Here, 12 crystals of three elements are listed with their density, mean nearest-neighbour distance and formation energy. Each value was computed with PBE in GPAW.

```
crystal                density (g/cm³)  mean nearest-neighbour distance (Å)  formation energy (eV/atom)
HfGeN2 (P-6m2)                    9.11                                2.292                       -0.33
Ba4BiP (Cmcm)                     5.24                                3.429                       -0.73
Al3Cu3Ir2 (P-6m2)                 9.16                                2.473                       -0.32
BaZrSe3 (P6_3/mmc)                5.32                                2.877                       -1.62
NaCuSn (P6_3/mmc)                 5.59                                2.869                       -0.03
NiAuPb4 (I422)                   12.17                                2.986                        0.03
Sc3FeC4 (Immm)                    4.45                                1.871                       -0.52
SrMoO4 (I4_1/a)                   4.52                                1.918                       -2.57
Ti2Co3Mo3 (Amm2)                  8.34                                2.543                        0.10
Ni3Cu3Sn2 (Pmm2)                  9.17                                2.607                       -0.08
LiScSn (half-Heusler)             4.47                                2.740                       -0.35
Ti4PtSi3 (Pm)                     6.21                                2.514                       -0.72
```

The table spans values of the formation energy from -2.57 eV/atom to 0.10 eV/atom. The top value is found for Ti2Co3Mo3. The bottom value is found for SrMoO4. When the density is higher, the formation energy is usually higher too. Comparing HfGeN2 and NaCuSn shows an exception. The density is higher for HfGeN2 (9.11 g/cm³) than for NaCuSn (5.59 g/cm³). The formation energy, however, is lower for HfGeN2 (-0.33 eV/atom) than for NaCuSn (-0.03 eV/atom).